## Calculated volume per atom and density for crystals of space group P4/mmm

The volume per atom and density of 12 crystals of space group P4/mmm follow. They were calculated with ABINIT, using PBEsol. The mean atomic mass is taken directly from the formula.

```
crystal	mean atomic mass (u)	volume per atom (Å³)	density (g/cm³)
Bi	208.98	33.4	10.4
CuF2	33.85	15.2	3.7
Al2Cu	39.17	15.8	4.1
ZrTiN2	41.78	10.7	6.5
CuAu	130.26	14.3	15.2
TiRh	75.39	14.5	8.7
NiPt	126.89	12.8	16.4
MnIr	123.58	12.5	16.4
NbRu	96.99	15.5	10.4
NaBi	115.98	28.2	6.8
TaRu	141.01	15.5	15.1
NbRh	97.91	15.3	10.6
```

A close density does not imply a close mean atomic mass. For Bi the values are 10.4 g/cm³ and 208.98 u. For NbRh they are 10.6 g/cm³ and 97.91 u. There is a positive tendency. Where the density is higher, the mean atomic mass is mostly higher too.

Not every pair fits. For MnIr the density is 16.4 g/cm³ and the mean atomic mass is 123.58 u. For Bi they are 10.4 g/cm³ and 208.98 u. The mean atomic mass of MnIr is lower, although its density is higher. Heavier atoms raise density. Larger volume per atom lowers it. In Bi the second effect wins: its volume per atom is 33.4 Å³, while that of MnIr is 12.5 Å³. So Bi is less dense.